### Calculated band gap and surface energy for films with (11-20) faces

For 19 films with (11-20) faces I calculated the band gap and surface energy with PBEsol, using Quantum ESPRESSO 7.5, and collected the results below.

```
crystal,crystal structure,film,band gap (eV),surface energy (J/m²)
HfTiN2(11-20),P-6m2,9.1 Å,0.000,2.9
NiTe(11-20),NiAs type,7.9 Å,0.000,0.7
FeCo(11-20),R-3m,8.7 Å,0.000,2.8
Al3Ni(11-20),R-3m,8.5 Å,0.000,1.4
Cd2PCl(11-20),P3m1,4.3 Å,1.945,0.2
MoC(11-20),WC type,8.7 Å,0.000,3.8
CdAg(11-20),WC type,9.0 Å,0.000,0.9
ZnCdHgS3(11-20),P3m1,4.0 Å,1.895,0.3
GePb2C(11-20),R3m,6.6 Å,0.000,0.9
SiGePbC(11-20),R3m,3.8 Å,0.814,0.9
LiNbS3(11-20),R-3,6.1 Å,0.931,0.4
ZrHf(11-20),WC type,7.9 Å,0.000,1.9
CdPbSe2(11-20),R-3m,8.3 Å,0.993,0.4
TiCuO2(11-20),R-3m,5.8 Å,0.000,1.2
PdAs2O6(11-20),P-31m,4.9 Å,1.693,0.5
Si4GeC(11-20),P3m1,7.2 Å,0.000,0.9
WSiC2(11-20),R3m,7.7 Å,0.000,2.2
ZrTe(11-20),NiAs type,3.7 Å,0.000,0.9
TiTaC2(11-20),R-3m,9.3 Å,0.000,3.9
```

TiTaC2(11-20) has the highest surface energy in the table at 3.9 J/m², and Cd2PCl(11-20) the lowest at 0.2 J/m². There is a rough inverse trend. A larger band gap usually comes with a lower surface energy.

Compare SiGePbC(11-20) and NiTe(11-20): SiGePbC(11-20) has a band gap of 0.814 eV and NiTe(11-20) one of 0.000 eV, so SiGePbC(11-20) has the larger band gap. Its surface energy is higher, though: 0.9 J/m² for SiGePbC(11-20), 0.7 J/m² for NiTe(11-20). For the 3 crystals that contain titanium, the surface energy averages 2.7 J/m². The others average 1.2 J/m².